The table lists the formation energy and density of states near the Fermi level of 18 crystals of space group Cm, calculated with PBEsol in Quantum ESPRESSO.

| crystal | formation energy (eV/atom) | DOS within 0.2 eV of the Fermi level (states/eV per atom) |
|---|---|---|
| Ge9C | 0.21 | 0.067 |
| TaNb4N5 | -1.37 | 0.101 |
| AlGa3As2N2 | -0.18 | 0.142 |
| Sn9C | 0.29 | 0.146 |
| Al3Ga2As2N3 | -0.56 | 0.176 |
| Ta3NbN5 | -1.29 | 0.181 |
| AlB4Sb2N3 | -0.31 | 0.236 |
| Si3SnPbC3 | 0.57 | 0.242 |
| Ta3NbO5 | -1.97 | 0.284 |
| TiTa2NbC4 | -0.77 | 0.313 |
| TaW2SiGe5 | -0.16 | 0.316 |
| Zn4Al5Au | 0.02 | 0.334 |
| VW2CN2 | -0.70 | 0.339 |
| Zr3HfTiN5 | -1.94 | 0.360 |
| Ni3Sn2Bi2 | -0.13 | 0.451 |
| Zn3CuO4 | -1.17 | 0.510 |
| TaWN2 | -0.54 | 0.536 |
| Tl2Cu2Br3Cl3 | -0.66 | 0.609 |

Knowing the density of states near the Fermi level of a crystal in this table tells little about its formation energy. The density of states near the Fermi level is highest for Tl2Cu2Br3Cl3, at 0.609 states/eV per atom, and lowest for Ge9C, at 0.067 states/eV per atom.